Computed maximum zone-centre phonon frequency without LO shift, volume per atom and formation energy of crystals that contain zirconium

For 12 crystals that contain zirconium, we calculated the maximum zone-centre phonon frequency without LO shift, volume per atom and formation energy with PET-MAD-S 1.6, using UPET. The results are collected in the table.

| crystal | structure | max. phonon at Γ, no LO shift (cm⁻¹) | volume per atom (Å³) | formation energy (eV/atom) |
|---|---|---|---|---|
| ZrTiSiGe | Pmm2 | 364.6 | 17.119 | −0.56 |
| ZrHfN2 | P4mm | 506.3 | 11.897 | −1.95 |
| LaZr3Si4 | Pm | 357.4 | 19.498 | −0.83 |
| ZrSi3Ge4 | P3m1 | 474.6 | 23.098 | 0.13 |
| ZrHfNb2Si4 | Pmmm | 360.1 | 16.896 | −0.38 |
| ZrTiN2 | P4/mmm | 539.2 | 10.997 | −1.91 |
| Zr3CN2 | P-3m1 | 536.5 | 12.482 | −1.72 |
| ZrNbN2 | I4_1/amd | 486.6 | 11.490 | −1.53 |
| ZrZnCu2Se3S | P1 | 355.5 | 22.164 | −0.82 |
| Zr2Mo3N5 | P-6m2 | 604.2 | 10.966 | −0.88 |
| ZrAlPd | Imma | 413.1 | 16.919 | −0.78 |
| Zr2Ti3 | Cm | 223.0 | 19.962 | 0.05 |

Crystals with a higher maximum zone-centre phonon frequency without LO shift tend to have a smaller volume per atom. One exception is ZrSi3Ge4, whose maximum zone-centre phonon frequency without LO shift of 474.6 cm⁻¹ is higher than the 357.4 cm⁻¹ of LaZr3Si4, whilst its volume per atom, 23.098 Å³, is larger than 19.498 Å³. Compare ZrHfNb2Si4 and ZrZnCu2Se3S. Their maximum zone-centre phonon frequency without LO shift is almost equal, at 360.1 cm⁻¹ and 355.5 cm⁻¹, while the volume per atom is 16.896 Å³ for ZrHfNb2Si4 and 22.164 Å³ for ZrZnCu2Se3S. The 5 crystals that contain nitrogen have a mean maximum zone-centre phonon frequency without LO shift of 534.6 cm⁻¹, the others one of 364.0 cm⁻¹.